### Results for the net spin moment per atom and density of crystals that contain hafnium

For 8 crystals that contain hafnium, the net spin moment per atom and density were computed at the PBEsol level with VASP 6.6.1. The values are given in the table.

| crystal | structure | net moment per atom (μB) | density (g/cm³) |
|---|---|---|---|
| HfFe2PbO6 | R3 | 0.000 | 8.429 |
| Hf2VN3 | P2_1/m | 0.160 | 11.856 |
| Hf2CrN3 | C2/m | 0.188 | 12.016 |
| ZrHfVSe6 | P3m1 | 0.208 | 6.604 |
| HfVFe2 | Heusler | 0.227 | 10.800 |
| Hf2CrN3 | C2/c | 0.332 | 11.824 |
| Hf3Fe3GePb2 | P-6 | 0.494 | 12.605 |
| ZrHf2Cr3N6 | Amm2 | 0.640 | 9.273 |

Among these crystals, the density was highest for Hf3Fe3GePb2, with 12.605 g/cm³, and lowest for ZrHfVSe6, with 6.604 g/cm³. We found no systematic connection between the density and the net spin moment per atom here.